### Results of a calculation of lattice parameter c and Debye temperature for crystals of the NiAs type

The following table gives calculated values of lattice parameter c and Debye temperature for 9 crystals of the NiAs type. The calculations were carried out in CP2K 2026.2 at the PBE level.

<table>
<tr><th>crystal</th><th>c (Å)</th><th>elastic Debye temperature (K)</th></tr>
<tr><td>CdTe</td><td>7.183</td><td>116.4</td></tr>
<tr><td>InP</td><td>6.637</td><td>242.2</td></tr>
<tr><td>SiGe</td><td>5.855</td><td>308.9</td></tr>
<tr><td>PtSi</td><td>5.330</td><td>294.7</td></tr>
<tr><td>NbAs</td><td>7.059</td><td>430.8</td></tr>
<tr><td>PbS</td><td>7.381</td><td>205.2</td></tr>
<tr><td>HfC</td><td>5.724</td><td>468.4</td></tr>
<tr><td>YN</td><td>5.999</td><td>520.1</td></tr>
<tr><td>SiC</td><td>4.741</td><td>1050.7</td></tr>
</table>

The Debye temperature and the lattice parameter c broadly move in opposite directions, so that crystals whose Debye temperature is higher usually have a smaller lattice parameter c. One pair that departs from this trend is YN and PtSi. Although the Debye temperature of YN is higher (520.1 K compared with 294.7 K), its lattice parameter c of 5.999 Å is larger than the 5.330 Å found for PtSi. Splitting the table into the 3 crystals that contain silicon and the rest, we obtain mean lattice parameter c values of 5.309 Å and 6.664 Å, respectively.